**Volumes per atom for crystals of space group P3m1: calculated values**

We computed volumes per atom with PET-MAD-S 1.6 in UPET for 15 crystals of space group P3m1, and the table gives the results. The mean atomic mass in the table is not a calculated result: it follows directly from the chemical formula.

```
crystal	mean atomic mass (u)	volume per atom (Å³)
Cd2TeSe	108	32.0
Cd4TeSe3	102	30.4
Zn3Cd3Te4Se2	100	29.7
MgSnPbSe3	98	25.8
MgGeAs2	62	25.3
AlInAsP	62	24.3
Mg2Zn2Se3S	56	23.7
InCuSeS	72	23.0
AlIn3AsN3	61	17.0
GaB2As3	53	16.4
Co2NiMo2Si4	53	13.6
AlIn4BN6	48	13.1
Ti2TaSi3C6	36	11.9
WSiC2	59	11.4
TaMoCN	76	10.9
```

Looking at the volume per atom, Cd2TeSe sits at the top with 32.0 Å³, while TaMoCN is at the bottom with 10.9 Å³. There is a clear tendency in the table for a higher mean atomic mass to come with a larger volume per atom. The tendency does not hold for TaMoCN and Mg2Zn2Se3S. The mean atomic mass is 76 u for TaMoCN and 56 u for Mg2Zn2Se3S, while the volume per atom is 10.9 Å³ and 23.7 Å³ respectively, so the volume per atom of TaMoCN is smaller. Averaged over the 3 crystals that contain cadmium, the volume per atom is 30.7 Å³, compared with 18.0 Å³ for the rest.